**Crystals of space group I-42m that contain oxygen and their maximum zone-centre phonon frequency without LO shift and density**

Below are the maximum zone-centre phonon frequency without LO shift and density of 13 crystals of space group I-42m that contain oxygen. All values come from rigid-ion Morse calculations run in LAMMPS 22 Jul 2025.

```
crystal	max. phonon at Γ, no LO shift (cm⁻¹)	density (g/cm³)
SrCaZr2O6	950	4.9
BaSrZr2O6	943	5.8
BaCaZr2O6	931	5.4
SrZrAl2O6	886	5.3
SrAl2SnO6	872	5.7
SrMgTi2O6	871	4.4
Zr2TiSnO8	862	6.0
Ba6SiSnO10	847	5.8
BaCaSn2O6	842	6.4
BaSc2ZrO6	842	5.3
BaTiAl2O6	822	5.0
BaAl2SnO6	816	6.2
MgZn3O4	623	5.0
```

In this table, density and maximum zone-centre phonon frequency without LO shift show no clear relation to each other.